**Density and volume per atom of crystals that contain magnesium**

Values of density and volume per atom for 9 crystals that contain magnesium. They were calculated in UPET with PET-OMAD-S. Unlike the other columns, the mean atomic mass is derived from the formula.

```
crystal            density (g/cm³)  mean atomic mass (u)  volume per atom (Å³)
MgAgHgSn (F-43m)             8.976                112.87                 20.88
Mg2GeSe3 (P-3m1)             4.750                 59.69                 20.87
MgZr (CsCl type)             4.544                 57.76                 21.11
Mg2ZnCd3S6 (P2/m)            4.820                 53.63                 18.48
MgCu2SnS4 (I-4)              4.096                 49.79                 20.19
Mg2ZnSi2 (P2/c)              3.050                 34.03                 18.53
MgZnO2 (C2/m)                5.294                 30.42                  9.54
Mg3Be (P6_3/mmc)             1.859                 20.48                 18.30
LiMgN (Pnma)                 2.413                 15.08                 10.38
```

The density follows the mean atomic mass in most cases. A higher mean atomic mass tends to mean a higher density. An example that breaks the trend is MgZr, whose mean atomic mass of 57.76 u is higher than the 30.42 u of MgZnO2, but whose density of 4.544 g/cm³ is lower than the 5.294 g/cm³ of MgZnO2. The volume per atom of MgZr is 21.11 Å³, against 9.54 Å³ for MgZnO2. This is why MgZr is the less dense of the two, despite its heavier atoms. MgAgHgSn has the highest density in the table, 8.976 g/cm³. Mg3Be has the lowest density, 1.859 g/cm³.